## Films with (110) faces: surface energy, work function and density of states near the Fermi level

Calculations with PBE, run in VASP 6.6.1, provide the surface energy, work function and density of states near the Fermi level of the 12 films with (110) faces in the table below.

| crystal | crystal structure | film | surface energy (J/m²) | work function (eV) | DOS within 0.2 eV of the Fermi level (states/eV per atom) |
|---|---|---|---|---|---|
| NiRu(110) | P4/mmm | 5.5 Å | 2.52 | 4.813 | 1.68 |
| MnFe2Co(110) | P4mm | 6.0 Å | 2.51 | 4.682 | 1.38 |
| HfRu(110) | CsCl type | 11.5 Å | 2.31 | 4.351 | 0.61 |
| RuSi(110) | CsCl type | 4.2 Å | 1.79 | 4.771 | 0.78 |
| Ti2AlCu(110) | Pmmm | 7.0 Å | 1.71 | 4.270 | 1.20 |
| HfCo(110) | CsCl type | 4.5 Å | 1.61 | 3.778 | 0.81 |
| FeCoPd2(110) | Pmmm | 4.4 Å | 1.54 | 4.847 | 1.15 |
| TiAlCu2(110) | P4mm | 6.2 Å | 1.53 | 4.338 | 0.81 |
| HfTiN2(110) | P4/mmm | 11.1 Å | 1.30 | 2.441 | 0.41 |
| LiGa2Pd(110) | Heusler | 6.6 Å | 0.76 | 4.112 | 0.39 |
| CdRh2Pb3(110) | Fmm2 | 7.5 Å | 0.73 | 3.990 | 0.68 |
| Li2CuGe(110) | F-43m | 4.2 Å | 0.71 | 3.195 | 0.30 |

Crystals with a larger work function mostly have a higher surface energy as well. FeCoPd2(110) runs against this tendency: its work function is larger than that of HfRu(110) (4.847 eV against 4.351 eV), yet its surface energy is lower (1.54 J/m² against 2.31 J/m²).